Computed values for films with (11-20) faces that contain sulfur: electron affinity and ionisation energy

What follows is a table of 8 films with (11-20) faces that contain sulfur. The electron affinity and ionisation energy given for each were calculated in VASP with PBE. Before these calculations were made, the structures were relaxed with PBEsol, a different method.

```
crystal	crystal structure	film	electron affinity (eV)	ionisation energy (eV)
Zn2SeS(11-20)	R3m	5.8 Å	3.6	5.777
SnPbTeS(11-20)	R3m	8.6 Å	3.6	4.466
Al2CS(11-20)	R3m	6.8 Å	4.0	4.176
Ge3TeSeS(11-20)	P3m1	9.9 Å	4.0	4.616
Cd2SeS(11-20)	P3m1	10.5 Å	4.3	5.844
GaCuSeS(11-20)	P3m1	7.7 Å	4.4	5.112
CdS(11-20)	NiAs type	11.5 Å	4.9	6.193
GaInS3(11-20)	R3c	12.7 Å	5.1	6.601
```

The ionisation energy spans a range from 4.176 eV for Al2CS(11-20) up to 6.601 eV for GaInS3(11-20). A larger electron affinity mostly goes together with a higher ionisation energy in this table, although some crystals depart from this. The tendency does not hold for Al2CS(11-20) and Zn2SeS(11-20). Here the crystal with the larger electron affinity, Al2CS(11-20) (4.0 eV against 3.6 eV), has the lower ionisation energy: 4.176 eV against 5.777 eV.